### Films with (001) faces that contain carbon: calculated surface energy and mean nearest-neighbour distance

Calculations with PBE in VASP provided the surface energy and mean nearest-neighbour distance of the 12 films with (001) faces that contain carbon listed here.

```
crystal        crystal structure    film  surface energy (J/m²)  mean nearest-neighbour distance (Å)
Hf2TaC3(001)              I4/mmm   6.9 Å                  1.699                                2.232
TiC(001)               rock salt  13.0 Å                  1.610                                2.126
TiTa2C3(001)                Immm   9.4 Å                  3.628                                2.163
Zr2HfCN2(001)               Immm  14.7 Å                  2.264                                2.243
Ta2NbC3(001)                Immm  19.0 Å                  3.295                                2.201
Nb3CN2(001)                 Immm   9.5 Å                  1.748                                2.138
PbCO3(001)                  Pnma   4.3 Å                  0.220                                1.526
SrCO3(001)                  Pnma  12.7 Å                  0.559                                1.549
CaC2(001)                   Cmcm   4.8 Å                  1.411                                1.744
HfC(001)               rock salt   4.7 Å                  1.842                                2.208
TaC(001)               rock salt  11.1 Å                  1.545                                2.187
VC(001)                rock salt  18.8 Å                  1.185                                2.037
```

- In general, the mean nearest-neighbour distance is larger where the surface energy is higher.
- TiTa2C3(001) does not follow this tendency: its surface energy is higher than that of Hf2TaC3(001) (3.628 J/m² compared with 1.699 J/m²), yet its mean nearest-neighbour distance is smaller (2.163 Å compared with 2.232 Å).
- A mean surface energy of 2.542 J/m² is found for the 4 crystals that contain tantalum, against 1.355 J/m² for the remaining ones.